## Crystals that contain niobium: band gap, mean nearest-neighbour distance and density

For each of 7 crystals that contain niobium, the table shows the band gap, mean nearest-neighbour distance and density. These are calculated values (MS2, GPAW).

```
crystal                band gap (eV)  mean nearest-neighbour distance (Å)  density (g/cm³)
NbGe2 (P6_222)                  0.00                                2.658            8.323
TiTaNbCo9 (P4mm)                0.00                                2.518           10.315
NbRhSi (half-Heusler)           0.64                                2.540            7.367
NbRhGe (half-Heusler)           0.83                                2.563            8.600
NbRhSn (half-Heusler)           0.87                                2.658            9.030
NbRhPb (half-Heusler)           1.03                                2.692           11.137
NbCu3Se4 (P-43m)                1.51                                2.438            5.621
```

Swapping one element for the next one down its group raises the band gap each time: NbRhSi 0.64 eV, NbRhGe 0.83 eV, NbRhSn 0.87 eV, NbRhPb 1.03 eV. Sorting by density leaves the band gap scattered without a visible pattern.